## Tantalum vacancies: density of states near the Fermi level and outward shift of the neighbours

For 18 tantalum vacancies, density of states near the Fermi level and outward shift of the neighbours were computed at the PBEsol level with GPAW 26.7.0, as listed below.

```json
[
  {"crystal": "TiTaAl2", "crystal structure": "Pmmm", "defect": "Ta vacancy, cell of 31 atoms", "DOS within 0.4 eV of the Fermi level (states/eV per atom)": 0.68, "mean outward shift of neighbours (Å)": -0.02},
  {"crystal": "Ti2TaAl5", "crystal structure": "P4/mmm", "defect": "Ta vacancy, cell of 31 atoms", "DOS within 0.4 eV of the Fermi level (states/eV per atom)": 0.60, "mean outward shift of neighbours (Å)": -0.04},
  {"crystal": "TaNbC2", "crystal structure": "P-6m2", "defect": "Ta vacancy, cell of 35 atoms", "DOS within 0.4 eV of the Fermi level (states/eV per atom)": 0.59, "mean outward shift of neighbours (Å)": 0.18},
  {"crystal": "Ta2Si", "crystal structure": "I4/mcm", "defect": "Ta vacancy, cell of 23 atoms", "DOS within 0.4 eV of the Fermi level (states/eV per atom)": 0.58, "mean outward shift of neighbours (Å)": -0.02},
  {"crystal": "YScTa2Ga4As4", "crystal structure": "C222", "defect": "Ta vacancy, cell of 23 atoms", "DOS within 0.4 eV of the Fermi level (states/eV per atom)": 0.48, "mean outward shift of neighbours (Å)": 0.08},
  {"crystal": "TaNbC", "crystal structure": "P3m1", "defect": "Ta vacancy, cell of 26 atoms", "DOS within 0.4 eV of the Fermi level (states/eV per atom)": 0.47, "mean outward shift of neighbours (Å)": 0.08},
  {"crystal": "TaMo2B6", "crystal structure": "P6/mmm", "defect": "Ta vacancy, cell of 35 atoms", "DOS within 0.4 eV of the Fermi level (states/eV per atom)": 0.39, "mean outward shift of neighbours (Å)": -0.06},
  {"crystal": "TaS2", "crystal structure": "–", "defect": "Ta vacancy, sheet, cell of 35 atoms", "DOS within 0.4 eV of the Fermi level (states/eV per atom)": 0.37, "mean outward shift of neighbours (Å)": -0.01},
  {"crystal": "LiTa2S4", "crystal structure": "–", "defect": "Ta vacancy, sheet, cell of 27 atoms", "DOS within 0.4 eV of the Fermi level (states/eV per atom)": 0.34, "mean outward shift of neighbours (Å)": 0.03},
  {"crystal": "ScTaC2", "crystal structure": "R-3m", "defect": "Ta vacancy, cell of 27 atoms", "DOS within 0.4 eV of the Fermi level (states/eV per atom)": 0.34, "mean outward shift of neighbours (Å)": 0.10},
  {"crystal": "Ta3NbC4", "crystal structure": "I4/mmm", "defect": "Ta vacancy (site 2 of 2), cell of 31 atoms", "DOS within 0.4 eV of the Fermi level (states/eV per atom)": 0.30, "mean outward shift of neighbours (Å)": 0.02},
  {"crystal": "TaSi2", "crystal structure": "P6_222", "defect": "Ta vacancy, cell of 26 atoms", "DOS within 0.4 eV of the Fermi level (states/eV per atom)": 0.29, "mean outward shift of neighbours (Å)": -0.07},
  {"crystal": "TiTaNbC3", "crystal structure": "P3m1", "defect": "Ta vacancy, cell of 23 atoms", "DOS within 0.4 eV of the Fermi level (states/eV per atom)": 0.29, "mean outward shift of neighbours (Å)": 0.04},
  {"crystal": "ZrTaC2", "crystal structure": "R-3m", "defect": "Ta vacancy, cell of 27 atoms", "DOS within 0.4 eV of the Fermi level (states/eV per atom)": 0.26, "mean outward shift of neighbours (Å)": 0.10},
  {"crystal": "ZrTa2C3", "crystal structure": "P2/m", "defect": "Ta vacancy (site 3 of 3), cell of 23 atoms", "DOS within 0.4 eV of the Fermi level (states/eV per atom)": 0.25, "mean outward shift of neighbours (Å)": 0.04},
  {"crystal": "Ti2Ta3C5", "crystal structure": "C2/m", "defect": "Ta vacancy (site 1 of 2), cell of 29 atoms", "DOS within 0.4 eV of the Fermi level (states/eV per atom)": 0.25, "mean outward shift of neighbours (Å)": 0.05},
  {"crystal": "TaSiC2", "crystal structure": "R3m", "defect": "Ta vacancy, cell of 27 atoms", "DOS within 0.4 eV of the Fermi level (states/eV per atom)": 0.24, "mean outward shift of neighbours (Å)": 0.07},
  {"crystal": "ZrTaB4", "crystal structure": "P6/mmm", "defect": "Ta vacancy, cell of 23 atoms", "DOS within 0.4 eV of the Fermi level (states/eV per atom)": 0.13, "mean outward shift of neighbours (Å)": -0.04}
]
```

The Ta vacancy in TaNbC2 has the largest outward shift of the neighbours in the table, 0.18 Å, and the Ta vacancy in TaSi2 the smallest, −0.07 Å. Density of states near the Fermi level and outward shift of the neighbours look unrelated across these entries. For the remaining entries the mean outward shift of the neighbours is −0.02 Å, against 0.08 Å for the 9 that contain carbon.